For this table we took 6 crystals of space group P4/nmm that contain oxygen and ran revPBE+D3(BJ) calculations in CP2K to get their lattice parameter a and minimum direct gap. We did not compute the mean atomic mass. We just read it off the chemical formula.

<table>
<tr><th>crystal</th><th>mean atomic mass (u)</th><th>a (Å)</th><th>minimum direct gap (eV)</th></tr>
<tr><td>RbAgO</td><td>69.8</td><td>4.8281</td><td>0.608</td></tr>
<tr><td>RbKO</td><td>46.9</td><td>4.6889</td><td>1.536</td></tr>
<tr><td>RbNaO</td><td>41.5</td><td>4.5916</td><td>1.081</td></tr>
<tr><td>BiIO</td><td>117.3</td><td>4.0176</td><td>1.815</td></tr>
<tr><td>SnPbO2</td><td>89.5</td><td>3.9627</td><td>1.865</td></tr>
<tr><td>BiClO</td><td>86.8</td><td>3.9364</td><td>2.712</td></tr>
</table>

Of all the crystals, RbAgO had the largest lattice parameter a, 4.8281 Å, and BiClO had the smallest lattice parameter a, 3.9364 Å. Crystals whose lattice parameter a was larger usually had a minimum direct gap that was smaller, with some exceptions. RbKO and RbNaO were among the cases that broke the trend. With 4.6889 Å, RbKO had a lattice parameter a that was larger than the 4.5916 Å of RbNaO, and still its minimum direct gap of 1.536 eV was larger than the 1.081 eV of RbNaO. Averaged over the 3 crystals that contain rubidium, the lattice parameter a came to 4.7029 Å, and over the rest to 3.9722 Å. With almost equal lattice parameters a (3.9627 Å for SnPbO2, 3.9364 Å for BiClO), the two still differed clearly in minimum direct gap, 1.865 eV against 2.712 eV.